**Change in volume per atom and distance to the site's neighbours of point defects in crystals that contain tellurium**

For 13 point defects in crystals that contain tellurium we calculated change in volume per atom and distance to the site's neighbours with PBEsol, using the unnamed plane-wave code, and collected the results in the table.

\begin{tabular}{lrrrr}
\hline
crystal & crystal structure & defect & change in volume (\%) & mean distance to neighbours (Å) \\
\hline
Ge3TeSeS & P3m1 & Cu-doped, cell of 24 atoms & -1.493 & 2.28 \\
AgInTe2 & I-42d & P-doped, cell of 32 atoms & -2.381 & 2.46 \\
BeTe & zinc blende & Cl-doped, cell of 54 atoms & -0.641 & 2.49 \\
CdCu2SnTe2S2 & Fmm2 & 20\% Ga & -0.402 & 2.50 \\
PdTe & NiAs type & P-doped, cell of 32 atoms & -1.560 & 2.52 \\
Bi2TeO2 & I4/mmm & 10\% P & 5.135 & 2.60 \\
TlCu2Te2 & I4/mmm & 25\% Ni & -2.345 & 2.63 \\
In4CuAg3Te8 & P-4 & Zn-doped, cell of 32 atoms & -1.819 & 2.64 \\
MgAg2SnTe4 & I-42m & Zn-doped, cell of 40 atoms & -0.936 & 2.67 \\
Ga2Ag2TeS3 & C2 & Br-doped, cell of 32 atoms & 2.519 & 2.76 \\
PbTe & rock salt & Pt-doped, cell of 32 atoms & -2.503 & 2.81 \\
Sn3Te2Se & P-3m1 & N-doped, cell of 24 atoms & -1.782 & 2.82 \\
MgTe & wurtzite & Sn-doped, cell of 48 atoms & 1.115 & 3.05 \\
\hline
\end{tabular}

For the change in volume per atom, the two ends of the table are Pt-doped PbTe at -2.503 % and Bi2TeO2 with 10% P at 5.135 %. Knowing the distance to the site's neighbours of a crystal in this table tells little about its change in volume per atom. Bi2TeO2 with 10% P and TlCu2Te2 with 25% Ni have nearly the same distance to the site's neighbours (2.60 Å and 2.63 Å) but clearly different changes in volume per atom: 5.135 % and -2.345 %.